Let's look at 12 crystals of space group Cmm2. We use UPET 0.3.1 with PET-OMAD-S to calculate their longitudinal speed of sound, density, Poisson's ratio and bulk modulus, and the table sums them up.

```
crystal,longitudinal speed of sound (km/s),density (g/cm³),Poisson's ratio,bulk modulus (GPa)
YNb5VSn6,5.11,8.264,0.247,119.11
Si5Sn2C,6.03,4.008,0.285,87.29
Si5GeSn2,5.36,3.975,0.289,69.02
Ga2In2SbP3,4.58,4.912,0.290,62.36
Si4GeSn3,4.76,4.446,0.296,61.66
Ga2In2Sb3P,3.82,5.466,0.301,49.63
Zn3CdTe2Se2,3.78,5.641,0.318,51.83
TaNb2WO8,6.89,8.123,0.322,250.21
Sc3Al3Ga2N8,8.01,4.033,0.325,169.25
In2B2SbP3,4.54,5.062,0.389,78.99
Sc3Al3Ga2As8,4.46,4.023,0.406,63.03
Sc3Al3Ga2P8,5.68,2.819,0.423,74.86
```

Sorting by Poisson's ratio doesn't sort the crystals by density in any clear way. We get a mean Poisson's ratio of 0.385 for the 3 crystals that contain aluminium and 0.304 for all the others. Compare Zn3CdTe2Se2 and TaNb2WO8. Their Poisson's ratio is nearly equal (0.318 and 0.322), while their density is clearly apart (5.641 g/cm³ and 8.123 g/cm³). Look at Sc3Al3Ga2N8 0.325, Sc3Al3Ga2P8 0.423, Sc3Al3Ga2As8 0.406. Only one element changes, down a group, yet the Poisson's ratio doesn't keep going the same way.